**Calculated minimum optical phonon frequency and shear modulus for crystals of space group Pm**

For 17 crystals of space group Pm, the minimum optical phonon frequency and shear modulus were calculated with PET-OMAD-S using UPET 0.3.1, and the results are collected below.

```json
[
  {"crystal": "Cd6Sn2TeSe7", "min. optical phonon at Γ (cm⁻¹)": 31.7, "shear modulus (GPa)": 26},
  {"crystal": "Ga2InBAs4", "min. optical phonon at Γ (cm⁻¹)": 35.1, "shear modulus (GPa)": 39},
  {"crystal": "Cd3Pd3Bi2", "min. optical phonon at Γ (cm⁻¹)": 36.3, "shear modulus (GPa)": 19},
  {"crystal": "Si3Ge2SnC2", "min. optical phonon at Γ (cm⁻¹)": 39.1, "shear modulus (GPa)": 55},
  {"crystal": "Al3GaSb4", "min. optical phonon at Γ (cm⁻¹)": 42.0, "shear modulus (GPa)": 26},
  {"crystal": "BaCaSb4", "min. optical phonon at Γ (cm⁻¹)": 45.6, "shear modulus (GPa)": 20},
  {"crystal": "Be3CdTe2Se2", "min. optical phonon at Γ (cm⁻¹)": 46.5, "shear modulus (GPa)": 29},
  {"crystal": "MgZn2CdS4", "min. optical phonon at Γ (cm⁻¹)": 48.0, "shear modulus (GPa)": 23},
  {"crystal": "Si5Ge4SnC2", "min. optical phonon at Γ (cm⁻¹)": 48.6, "shear modulus (GPa)": 36},
  {"crystal": "AlGa7As5P3", "min. optical phonon at Γ (cm⁻¹)": 48.8, "shear modulus (GPa)": 39},
  {"crystal": "Cu5AgSn2", "min. optical phonon at Γ (cm⁻¹)": 70.3, "shear modulus (GPa)": 38},
  {"crystal": "Ti3Al4Pt", "min. optical phonon at Γ (cm⁻¹)": 100.2, "shear modulus (GPa)": 58},
  {"crystal": "Al6AsN5", "min. optical phonon at Γ (cm⁻¹)": 113.2, "shear modulus (GPa)": 91},
  {"crystal": "Li6WSiO8", "min. optical phonon at Γ (cm⁻¹)": 117.8, "shear modulus (GPa)": 37},
  {"crystal": "Ga7BN8", "min. optical phonon at Γ (cm⁻¹)": 138.5, "shear modulus (GPa)": 114},
  {"crystal": "Ti3WSi4", "min. optical phonon at Γ (cm⁻¹)": 139.8, "shear modulus (GPa)": 103},
  {"crystal": "NbWMo2", "min. optical phonon at Γ (cm⁻¹)": 142.3, "shear modulus (GPa)": 87}
]
```

Of all the crystals listed, NbWMo2 comes out with the highest minimum optical phonon frequency (142.3 cm⁻¹), while Cd6Sn2TeSe7 has the lowest (31.7 cm⁻¹). Crystals with a higher shear modulus mostly have a higher minimum optical phonon frequency as well. Ga2InBAs4 and MgZn2CdS4 go against this: Ga2InBAs4 has a shear modulus of 39 GPa and MgZn2CdS4 one of 23 GPa, but the minimum optical phonon frequency is 35.1 cm⁻¹ for Ga2InBAs4 and 48.0 cm⁻¹ for MgZn2CdS4, so that of Ga2InBAs4 is lower. For the 3 crystals that contain tungsten, the mean minimum optical phonon frequency is 133.3 cm⁻¹, while the other crystals average 60.3 cm⁻¹.